Crystals of space group I4/mmm compared by maximum zone-centre phonon frequency without LO shift, density and lattice parameter a

For 7 crystals of space group I4/mmm, the maximum zone-centre phonon frequency without LO shift, density and lattice parameter a given here were computed with RPBE, using VASP. No calculation lies behind the mean atomic mass, which is determined by the composition given in the formula.

| crystal | mean atomic mass (u) | max. phonon at Γ, no LO shift (cm⁻¹) | density (g/cm³) | a (Å) |
|---|---|---|---|---|
| Sc2SO2 | 30.8 | 589 | 3.5 | 3.61 |
| TiH2 | 16.6 | 1330 | 3.8 | 3.22 |
| Sc2TeO2 | 49.9 | 522 | 4.9 | 3.77 |
| Al2Mo | 50.0 | 301 | 5.3 | 3.26 |
| MoGe2 | 80.4 | 252 | 8.5 | 3.36 |
| Hf2Cd | 156.5 | 144 | 11.5 | 3.12 |
| Pt2Si | 139.4 | 314 | 14.4 | 3.99 |

Of the crystals in the table, TiH2 has the highest maximum zone-centre phonon frequency without LO shift, at 1330 cm⁻¹, and Hf2Cd has the lowest, at 144 cm⁻¹. Sorting the table by mean atomic mass shows the maximum zone-centre phonon frequency without LO shift changing in the opposite direction in most cases, if not in all. Compare Pt2Si with Al2Mo. The former has the higher mean atomic mass, 139.4 u against 50.0 u, but its maximum zone-centre phonon frequency without LO shift is higher, 314 cm⁻¹ against 301 cm⁻¹.